The table below lists 6 crystals of space group Pmmm with their longitudinal speed of sound, shear modulus, density and volume per atom. All of these values come from EAM calculations run in LAMMPS 22 Jul 2025.

```
crystal    longitudinal speed of sound (km/s)  shear modulus (GPa)  density (g/cm³)  volume per atom (Å³)
TaW2Mo                                   5.08                121.5             16.4                 16.28
FePt2Mo                                  4.34                 58.8             15.8                 14.27
Fe3Pd4Pt                                 4.67                 60.7             12.0                 13.59
Co2PdPt                                  4.81                 66.2             13.4                 12.97
FeNiPdPt                                 4.43                 52.2             13.4                 12.87
Fe3Ni5Pt4                                4.30                 54.0             14.3                 11.98
```

If you sort by shear modulus, the longitudinal speed of sound tends to climb along with it. It is a tendency, not a strict rule. FePt2Mo and FeNiPdPt go against the trend. FePt2Mo has the higher shear modulus of the two (58.8 GPa versus 52.2 GPa), but its longitudinal speed of sound of 4.34 km/s is lower than the 4.43 km/s we get for FeNiPdPt.